# Calculated band gap and mean nearest-neighbour distance of films with (001) faces that contain oxygen

The table below lists the band gap and mean nearest-neighbour distance of 17 films with (001) faces that contain oxygen. All values were calculated with LDA in Quantum ESPRESSO 7.5.

```
crystal	crystal structure	film	band gap (eV)	mean nearest-neighbour distance (Å)
LaTaO4(001)	P2_1/c	7.6 Å	4.0	1.968
MgO(001)	–	8 Å, Mg at the surface	3.7	2.074
SiO2(001)	P4_12_12	6.8 Å	3.6	1.574
ZrO2(001)	P2_1/c	10.3 Å	3.5	2.008
Al2O3(001)	C2/m	16.3 Å	3.0	1.761
WPbO4(001)	I4_1/a	11.6 Å	2.6	1.906
ZrSO(001)	P2_13	8.5 Å	1.9	2.144
TaNO(001)	P2_1/c	10.1 Å	1.7	1.959
TiO2(001)	P4_2/mnm	4.4 Å	1.4	1.848
Ti3S2O4(001)	–	9 Å, S at the surface	0.5	1.911
MgCdO2(001)	–	8 Å, Cd at the surface	0.2	2.087
Sr2CuO4(001)	I4/mmm	6.0 Å	0.0	2.076
CoNi2O3(001)	Immm	4.5 Å	0.0	1.924
Ti3Se2O4(001)	–	9 Å, Se at the surface	0.0	1.950
Ti3O5(001)	Cmcm	9.7 Å	0.0	1.873
YTiO3(001)	Pnma	5.2 Å	0.0	1.963
MgCuO2(001)	I4_1/amd	4.5 Å	0.0	1.993
```

If we compare mean nearest-neighbour distance and band gap, no consistent pattern emerges in this set. The mean nearest-neighbour distance ranges from 1.574 Å for SiO2(001) to 2.144 Å for ZrSO(001). A similar mean nearest-neighbour distance does not imply a similar band gap, as MgO(001) (2.074 Å, 3.7 eV) and MgCdO2(001) (2.087 Å, 0.2 eV) show.